Computed change in volume per atom and distance to the site's neighbours of point defects in crystals that contain silicon

We compute the change in volume per atom and distance to the site's neighbours of 10 point defects in crystals that contain silicon with SevenNet-0, using SevenNet, and collect the results in the table.

```json
[
  {"crystal": "WSiC2", "crystal structure": "P3m1", "defect": "25% Fe", "change in volume (%)": -4.047, "mean distance to neighbours (Å)": 1.96},
  {"crystal": "Si7Ge2SnC6", "crystal structure": "Pm", "defect": "14.3% Fe", "change in volume (%)": -2.838, "mean distance to neighbours (Å)": 1.84},
  {"crystal": "WSiGe", "crystal structure": "Amm2", "defect": "25% Mn", "change in volume (%)": -2.339, "mean distance to neighbours (Å)": 2.64},
  {"crystal": "SiGe", "crystal structure": "zinc blende", "defect": "As-doped, cell of 32 atoms", "change in volume (%)": 0.032, "mean distance to neighbours (Å)": 2.43},
  {"crystal": "Si7SnC8", "crystal structure": "R3m", "defect": "14.3% P", "change in volume (%)": 0.335, "mean distance to neighbours (Å)": 1.91},
  {"crystal": "SiO2", "crystal structure": "P4_2/mnm", "defect": "N-doped, cell of 24 atoms", "change in volume (%)": 0.539, "mean distance to neighbours (Å)": 1.83},
  {"crystal": "Si", "crystal structure": "diamond", "defect": "3.12% Al", "change in volume (%)": 0.947, "mean distance to neighbours (Å)": 2.45},
  {"crystal": "Si3GeSn2C4", "crystal structure": "R3m", "defect": "P-doped, cell of 30 atoms", "change in volume (%)": 2.516, "mean distance to neighbours (Å)": 2.34},
  {"crystal": "Ni2SiO4", "crystal structure": "spinel", "defect": "Nb-doped, cell of 28 atoms", "change in volume (%)": 4.758, "mean distance to neighbours (Å)": 1.88},
  {"crystal": "Ni5Pt3Si4", "crystal structure": "P3m1", "defect": "25% Bi", "change in volume (%)": 13.224, "mean distance to neighbours (Å)": 3.06}
]
```

In this table, the change in volume per atom and the distance to the site's neighbours show no clear relation. The 4 crystals that contain carbon have a mean distance to the site's neighbours of 2.01 Å, the others one of 2.38 Å. The distance to the site's neighbours reaches its maximum for Ni5Pt3Si4 with 25% Bi (3.06 Å) and its minimum for N-doped SiO2 (1.83 Å).